**Crystals of two elements compared by formation energy, density and volume per atom**

For this exercise we calculated the formation energy, density and volume per atom of 12 crystals of two elements with BEEF-vdW, using VASP 6.6.1, and collected the results in the table. Unlike the other values, the mean atomic mass needs no calculation beyond the formula.

| crystal | structure | formation energy (eV/atom) | density (g/cm³) | mean atomic mass (u) | volume per atom (Å³) |
|---|---|---|---|---|---|
| Al2Ir | antifluorite | -0.68 | 7.95 | 82.1 | 17.1 |
| PbSe2 | I4/mcm | -0.35 | 7.07 | 121.7 | 28.6 |
| VW | CsCl type | -0.07 | 13.28 | 117.4 | 14.7 |
| Ni2Pt | CdI2 type | 0.00 | 13.27 | 104.2 | 13.0 |
| Ta3Pd2 | I4/mmm | -0.27 | 14.62 | 151.1 | 17.2 |
| MoC | NiAs type | -0.01 | 8.50 | 54.0 | 10.6 |
| TiO2 | rutile | -3.06 | 4.11 | 26.6 | 10.8 |
| Mo3N | P6_322 | -0.15 | 9.38 | 75.5 | 13.4 |
| V3Pd2 | I4/mmm | -0.20 | 8.46 | 73.1 | 14.4 |
| TaPd | P4/mmm | -0.23 | 14.40 | 143.7 | 16.6 |
| PbS2 | I4/mcm | -0.40 | 6.06 | 90.4 | 24.8 |
| Ta2O5 | Cmmm | -2.87 | 7.38 | 63.1 | 14.2 |

Crystals with a higher formation energy mostly have a higher density as well, although this is a tendency rather than a strict rule. A counterexample is found in MoC and Ta3Pd2: -0.01 eV/atom against -0.27 eV/atom in formation energy, so MoC has the higher formation energy, but 8.50 g/cm³ against 14.62 g/cm³ in density, so its density is lower. The formation energy ranges from -3.06 eV/atom for TiO2 to 0.00 eV/atom for Ni2Pt.